# Calculated mean nearest-neighbour distance, band gap and surface energy for films that contain aluminium

Below are 7 films that contain aluminium. For each, the mean nearest-neighbour distance, band gap and surface energy were calculated with PBE, using Quantum ESPRESSO.

```
crystal          crystal structure    film  mean nearest-neighbour distance (Å)  band gap (eV)  surface energy (J/m²)
Al3Ag(100)                    C2/m   9.6 Å                                2.788           0.00                  0.633
ZrAl2(10-10)              P6_3/mmc   9.2 Å                                2.749           0.00                  1.678
Nb4AlTe8(001)                F-43m  16.9 Å                                2.704           0.00                  0.247
AlPt(001)                    P2_13   7.4 Å                                2.545           0.00                  1.371
ScAlInN3(11-20)               P3m1   7.9 Å                                2.072           0.33                  1.983
Sc2AlN3(001)                  Immm   9.2 Å                                2.059           0.96                  2.508
Al2InN3(10-10)               P-3m1  13.1 Å                                1.989           0.00                  2.669
```

The surface energy reaches its maximum for Al2InN3(10-10) and its minimum for Nb4AlTe8(001). The two values are 2.669 J/m² and 0.247 J/m². Crystals with a higher surface energy tend to have a smaller mean nearest-neighbour distance. The rule is not strict. Compare Al3Ag(100) and Nb4AlTe8(001). The surface energy of Al3Ag(100) is higher, at 0.633 J/m² against 0.247 J/m². Yet its mean nearest-neighbour distance is larger: 2.788 Å against 2.704 Å. The mean surface energy is 2.387 J/m² among the 3 crystals that contain nitrogen. It is 0.982 J/m² among all other entries.